Overview of distance to the site's neighbours and substitution energy in lead-doped crystals

This table lists the distance to the site's neighbours and substitution energy of 9 lead-doped crystals, as calculated with MACE-MPA-0 in MACE.

| crystal | crystal structure | defect | mean distance to neighbours (Å) | substitution energy (eV) |
|---|---|---|---|---|
| GaInAs2 | R3m | Pb-doped, cell of 28 atoms | 2.749 | 1.008 |
| Al4Bi2O9 | Pbam | Pb-doped, cell of 30 atoms | 2.348 | 1.042 |
| CdAs2 | I4_122 | Pb-doped, cell of 24 atoms | 2.926 | 0.784 |
| Nb6AlSiC4 | P-6m2 | Pb-doped, cell of 48 atoms | 3.050 | 1.184 |
| Al3Ag | Cmmm | Pb-doped, cell of 32 atoms | 3.027 | 1.111 |
| YNiBi | half-Heusler | Pb-doped, cell of 24 atoms | 2.818 | 0.644 |
| NiSi2 | fluorite | Pb-doped, cell of 48 atoms | 2.770 | 5.539 |
| TaVC2 | R-3m | Pb-doped, cell of 28 atoms | 2.350 | 6.949 |
| HgS | zinc blende | Pb-doped, cell of 32 atoms | 2.811 | -0.218 |

The highest substitution energy in the table belongs to Pb-doped TaVC2 (6.949 eV), the lowest to Pb-doped HgS (-0.218 eV). In these data, substitution energy and distance to the site's neighbours do not appear to be related in any clear way.

All defects are taken as neutral, with energies referred to atoms exchanged with the pure elements.